On the density of states near the Fermi level and change in volume per atom of point defects in crystals that contain nickel

For 8 point defects in crystals that contain nickel, the table gives the density of states near the Fermi level and change in volume per atom as calculated with PBE in VASP 6.6.1.

| crystal | crystal structure | defect | DOS within 0.4 eV of the Fermi level (states/eV per atom) | change in volume (%) |
|---|---|---|---|---|
| NiSi2 | fluorite | 25% Bi | 0.5 | 23.7 |
| NiSi | P2_13 | 25% Al | 0.4 | 10.9 |
| NiIrSi2 | Pmn2_1 | 25% Pt | 0.2 | 2.6 |
| Fe2Ni | I4/mmm | 11.1% Zn | 0.8 | 0.6 |
| Ni3Ag3Sn2 | P-4m2 | 8.33% Fe | 0.6 | 0.3 |
| AlNi | CsCl type | In-doped, cell of 32 atoms | 0.4 | 2.0 |
| ZrNi | Cmcm | Hf-doped, cell of 24 atoms | 0.8 | −0.3 |
| Ni5Te8 | P-3m1 | 12.5% I | 0.6 | 2.4 |

- The change in volume per atom and the density of states near the Fermi level mostly move in opposite directions: crystals with a larger change in volume per atom usually show a lower density of states near the Fermi level.
- Compare NiSi2 with 25% Bi and NiIrSi2 with 25% Pt: the first has the larger change in volume per atom, 23.7 % against 2.6 %, but its density of states near the Fermi level is higher, 0.5 states/eV per atom against 0.2 states/eV per atom.
- The 3 crystals that contain silicon have a mean density of states near the Fermi level of 0.4 states/eV per atom, the others one of 0.6 states/eV per atom.